# Minimum direct gap and onset of strong absorption across a set of crystals that contain barium

Calculations with r2SCAN in VASP 6.6.1 provide the minimum direct gap and onset of strong absorption of the 15 crystals that contain barium gathered in the table below. The column of mean atomic masses is derived from the formulae and does not depend on the calculations.

```
crystal            mean atomic mass (u)  minimum direct gap (eV)  onset of absorption above 10 per μm (eV)
BaHfP2O8 (P-3m1)                     42                      5.3                                      6.01
Ba2BiSbO6 (R-3)                      70                      3.3                                      3.29
Ba2TaAsO6 (Fm-3m)                    63                      2.6                                      3.14
BaSrAs2O6 (Cm)                       47                      2.2                                      2.48
Ba2TaBiO6 (R-3)                      76                      2.9                                      3.60
BaSrBi2O6 (Cm)                       74                      1.3                                      1.30
BaSrP2O6 (Cm)                        38                      1.1                                      1.22
BaO (NiAs type)                      77                      2.9                                      4.13
BaHfN2O8 (P-3m1)                     39                      3.7                                      5.07
Ba3PdO4 (I4/mmm)                     73                      2.5                                      3.54
BaTiO3 (P4mm)                        47                      2.6                                      3.18
BaSrSb2O6 (Cm)                       56                      2.0                                      2.09
Ba2TaBiO6 (C2/m)                     76                      2.9                                      3.63
Ba2SnO4 (I4/mmm)                     65                      3.8                                      4.61
Ba3PbO4 (Amm2)                       85                      2.8                                      3.20
```

The onsets of strong absorption range from 1.22 eV for BaSrP2O6 up to 6.01 eV for BaHfP2O8. A tendency can be seen between the two properties, in that a higher onset of strong absorption usually comes with a larger minimum direct gap. The tendency does not hold everywhere. Compared with Ba2BiSbO6, Ba2TaBiO6 (R-3) has the higher onset of strong absorption (3.60 eV against 3.29 eV) but a minimum direct gap that is smaller, 2.9 eV against 3.3 eV. The tendency is broken as well by Ba3PdO4 and Ba3PbO4. Of the two, Ba3PdO4 has the higher onset of strong absorption (3.54 eV against 3.20 eV), whereas its minimum direct gap is smaller: 2.5 eV for Ba3PdO4 and 2.8 eV for Ba3PbO4. The onset of strong absorption shows no consistent trend along the series BaSrP2O6 1.22 eV, BaSrAs2O6 2.48 eV, BaSrSb2O6 2.09 eV, BaSrBi2O6 1.30 eV, in which one element descends its group of the periodic table. The 4 crystals that contain strontium have a mean onset of strong absorption of 1.77 eV, whereas the others average 3.95 eV.